Below are density, formation energy and volume per atom of 8 crystals that contain rhodium, calculated with MACE-MPA-0 using MACE 0.3.16. Mean atomic masses come straight from the formulas, not from the calculations.

| crystal | structure | density (g/cm³) | mean atomic mass (u) | formation energy (eV/atom) | volume per atom (Å³) |
|---|---|---|---|---|---|
| Fe2PtRhB4 | Pm | 10.1 | 56.6 | -0.1836 | 9.32 |
| RhRu | CsCl type | 11.6 | 102.0 | 0.5070 | 14.65 |
| Al4Rh3 | Cm | 6.6 | 59.5 | -0.7655 | 15.05 |
| RhO2 | fluorite | 7.8 | 45.0 | -0.6503 | 9.61 |
| Fe3Rh3AsP2 | Pm | 8.7 | 68.1 | -0.4516 | 13.06 |
| NiRh7 | Im-3m | 11.2 | 97.4 | 0.3083 | 14.50 |
| Rh3Si2 | P-3m1 | 8.6 | 73.0 | -0.8178 | 14.11 |
| Rh3Sn2S2 | R-3m | 8.1 | 87.2 | -0.5053 | 17.85 |

The highest density in the table belongs to RhRu, at 11.6 g/cm³, and the lowest to Al4Rh3, at 6.6 g/cm³. Crystals with a higher density mostly have a higher formation energy as well. The trend does not hold for Rh3Si2 and RhO2. Although the density of Rh3Si2 is higher (8.6 g/cm³ versus 7.8 g/cm³), its formation energy is lower (-0.8178 eV/atom versus -0.6503 eV/atom).